Crystals of space group P422 compared by lattice parameter a, bulk modulus and elastic constant C11

Using UPET at the PET-OMat-S level, we have calculated the lattice parameter a, bulk modulus and elastic constant C11 of 15 crystals of space group P422, and the table below sets them side by side. Whether all of these crystals can be made is not something calculations of this kind reveal, and some exist only on paper.

| crystal | a (Å) | bulk modulus (GPa) | C11 (GPa) |
|---|---|---|---|
| ZrHfGe2O8 | 5.16 | 220 | 321.70 |
| TaVS8 | 5.44 | 66 | 163.26 |
| TaWS8 | 5.51 | 64 | 130.32 |
| TaNbS8 | 5.51 | 63 | 152.04 |
| ZrWS8 | 5.53 | 63 | 158.59 |
| TaSbS8 | 5.58 | 46 | 108.15 |
| ZrWSe8 | 5.99 | 50 | 115.48 |
| TaNbSe8 | 6.02 | 51 | 101.50 |
| Nb8Ni2SiSb | 6.27 | 172 | 253.17 |
| Nb8AlNi2Si | 6.28 | 176 | 262.14 |
| WSnTe8 | 6.57 | 16 | 46.50 |
| ZrMoTe8 | 6.62 | 26 | 69.63 |
| ZrWTe8 | 6.63 | 25 | 60.38 |
| HfWTe8 | 6.64 | 27 | 56.66 |
| In8Ni2AgAu | 6.76 | 66 | 92.62 |

On the whole, crystals with a higher elastic constant C11 also tend to have a higher bulk modulus, although the trend is not without exceptions. The tendency does not hold for TaNbS8 and In8Ni2AgAu. With a higher elastic constant C11 (152.04 GPa against 92.62 GPa), TaNbS8 still has a lower bulk modulus (63 GPa against 66 GPa). If we separate out the 4 crystals that contain tellurium, their mean elastic constant C11 comes to 58.29 GPa, compared with 169.00 GPa for the others.